Work function, surface energy and band gap in films with (100) faces that contain fluorine, calculated values

Below are 6 films with (100) faces that contain fluorine. For each, the table gives work function, surface energy and band gap as calculated with PBEsol in GPAW 26.7.0.

\begin{tabular}{lrrrrr}
\hline
crystal & crystal structure & film & work function (eV) & surface energy (J/m²) & band gap (eV) \\
\hline
PdF2(100) & P4\_2/mnm & 7.2 Å & 6.6 & 0.466 & 0.0 \\
AlFeF5(100) & Immm & 5.4 Å & 4.4 & 0.737 & 0.0 \\
PtF4(100) & Fdd2 & 11.6 Å & 8.0 & 0.978 & 0.0 \\
MnCoF4(100) & Cmmm & 10.1 Å & 5.2 & 0.470 & 0.0 \\
MgFeF4(100) & Cmmm & 10.0 Å & 5.2 & 0.561 & 0.0 \\
PdF4(100) & I4\_1md & 9.9 Å & 8.7 & 0.641 & 0.0 \\
\hline
\end{tabular}

Surface energy says little about work function in this set. No clear pattern shows. The highest surface energy is that of PtF4(100), at 0.978 J/m². The lowest surface energy is that of PdF2(100), at 0.466 J/m².